### Calculated distance to the site's neighbours and maximum gap near the Fermi level for cadmium-doped crystals

The table below lists the distance to the site's neighbours and maximum gap near the Fermi level of 10 cadmium-doped crystals, all calculated with PBE in GPAW.

| crystal | crystal structure | defect | mean distance to neighbours (Å) | max. gap near the Fermi level (eV) |
|---|---|---|---|---|
| AlGa2As3 | Cm | Cd-doped, cell of 24 atoms | 2.6086 | 0.302 |
| NaTiCu3Se4 | P-43m | Cd-doped, cell of 36 atoms | 2.7055 | 0.729 |
| Zn6Te5S | Cm | Cd-doped, cell of 36 atoms | 2.8147 | 0.780 |
| AlP | zinc blende | Cd-doped, cell of 32 atoms | 2.5367 | 1.563 |
| AlIn5P6 | Pm | Cd-doped, cell of 24 atoms | 2.5522 | 0.724 |
| Zn4Te2SeS | P3m1 | Cd-doped, cell of 32 atoms | 2.6862 | 0.290 |
| NaH | I4/mmm | Cd-doped, +1% biaxial strain in the (001) plane, cell of 32 atoms | 2.3873 | 2.123 |
| Zn2AlCuSe4 | I-42m | Cd-doped, cell of 32 atoms | 2.6258 | 0.810 |
| ZnS | P6_3mc | Cd-doped, cell of 32 atoms | 2.5049 | 1.933 |
| RbLi2H3 | P-3m1 | Cd-doped, cell of 24 atoms | 2.3355 | 1.727 |

Crystals with a larger distance to the site's neighbours mostly show a smaller maximum gap near the Fermi level, with some exceptions. Comparing Cd-doped Zn6Te5S and Cd-doped AlGa2As3 shows an exception. The distance to the site's neighbours is larger for Cd-doped Zn6Te5S (2.8147 Å) than for Cd-doped AlGa2As3 (2.6086 Å). The maximum gap near the Fermi level, however, is larger for Cd-doped Zn6Te5S (0.780 eV) than for Cd-doped AlGa2As3 (0.302 eV). Of all the entries, Cd-doped Zn6Te5S comes out with the largest distance to the site's neighbours (2.8147 Å) and Cd-doped RbLi2H3 with the smallest distance to the site's neighbours (2.3355 Å). The 3 crystals that contain selenium have a mean distance to the site's neighbours of 2.6725 Å, compared with 2.5343 Å for the rest.